**Computed density of states near the Fermi level and Fermi velocity for crystals that contain silicon**

The following table summarizes the density of states near the Fermi level and Fermi velocity of 7 crystals that contain silicon, as calculated with GPAW at the SCAN level. All calculations were performed on geometries previously relaxed with PBE. The mean atomic mass was obtained from the formula and not from the calculations.

```
crystal  structure  DOS within 0.2 eV of the Fermi level (states/eV per atom)  mean Fermi velocity (×10⁵ m/s)  mean atomic mass (u)
NiSi2     fluorite                                                      0.282                            6.92                  38.3
PdSi        P4/nmm                                                      0.235                            7.42                  67.3
CoNiSi2       Pmm2                                                      0.231                            5.32                  43.4
Si2GeC        P3m1                                                      0.209                            4.87                  35.2
Si3C          P3m1                                                      0.185                            5.07                  24.1
Si2GeC       P-4m2                                                      0.169                            4.62                  35.2
ZnSiP2        P3m1                                                      0.157                            3.21                  38.9
```

A tendency for the density of states near the Fermi level to be higher in crystals whose Fermi velocity is higher can be seen in the table. A deviation is observed for PdSi compared with NiSi2. Its Fermi velocity is higher (7.42 ×10⁵ m/s against 6.92 ×10⁵ m/s), but its density of states near the Fermi level (0.235 states/eV per atom) is lower than that of NiSi2 (0.282 states/eV per atom). The Fermi velocity ranges from 3.21 ×10⁵ m/s for ZnSiP2 to 7.42 ×10⁵ m/s for PdSi.